The table lists mean nearest-neighbour distance, surface energy and density of states near the Fermi level for 8 films with (10-10) faces that contain nitrogen, calculated with PBE in the unnamed code.

```
crystal,crystal structure,film,mean nearest-neighbour distance (Å),surface energy (J/m²),DOS within 0.2 eV of the Fermi level (states/eV per atom)
ZrHf5N6(10-10),P-62m,4.7 Å,2.11,2.5,0.66
Zr3HfNb2C3N3(10-10),P31m,14.3 Å,2.19,2.8,0.39
Ti3CN2(10-10),P-3m1,7.9 Å,1.99,2.9,0.41
ZrN(10-10),NiAs type,8.3 Å,2.24,2.0,0.39
HfN(10-10),NiAs type,8.2 Å,2.22,2.0,0.35
ZrTa2N3(10-10),P-62m,13.7 Å,2.10,2.8,0.37
NbN(10-10),NiAs type,5.2 Å,2.13,2.1,0.77
ZrHf2Ta3N6(10-10),P-62m,13.7 Å,2.17,2.3,0.42
```

The largest mean nearest-neighbour distance belongs to ZrN(10-10) (2.24 Å), the smallest to Ti3CN2(10-10) (1.99 Å). The mean nearest-neighbour distance and the surface energy tend to move in opposite directions: a larger mean nearest-neighbour distance mostly comes with a lower surface energy. Compare Zr3HfNb2C3N3(10-10) and NbN(10-10): the mean nearest-neighbour distance is larger for Zr3HfNb2C3N3(10-10) (2.19 Å, against 2.13 Å), but the surface energy is higher (2.8 J/m², against 2.1 J/m²).